Using GPAW at the WC level, I obtained the minimum direct gaps of 8 crystals that contain vanadium, as listed below. The structures used here had already been relaxed with r2SCAN. I obtained the mean atomic mass from the formula of each crystal, not from the calculations.

```
crystal,mean atomic mass (u),minimum direct gap (eV)
Li2NbVO6 (Fm-3m),25,0.56
Nb2VSbO10 (Pm),37,1.14
V2MoO8 (Cmm2),30,1.24
TaVO5 (P2_1/m),45,1.62
TaVO5 (Pmc2_1),45,1.87
Ta3VO10 (Amm2),54,2.00
YScV2O8 (I-4),30,2.53
TaVBi2O8 (P2/c),65,2.57
```

In this table TaVBi2O8 has the largest minimum direct gap, 2.57 eV, and Li2NbVO6 the smallest, 0.56 eV. Crystals with a higher mean atomic mass mostly have a larger minimum direct gap as well. I note an exception in TaVO5 (P2_1/m) and YScV2O8: TaVO5 (P2_1/m) has the higher mean atomic mass (45 u, against 30 u for YScV2O8), while its minimum direct gap of 1.62 eV is smaller than the 2.53 eV of YScV2O8. The mean minimum direct gap is 2.02 eV among the 4 crystals that contain tantalum and 1.37 eV among the others.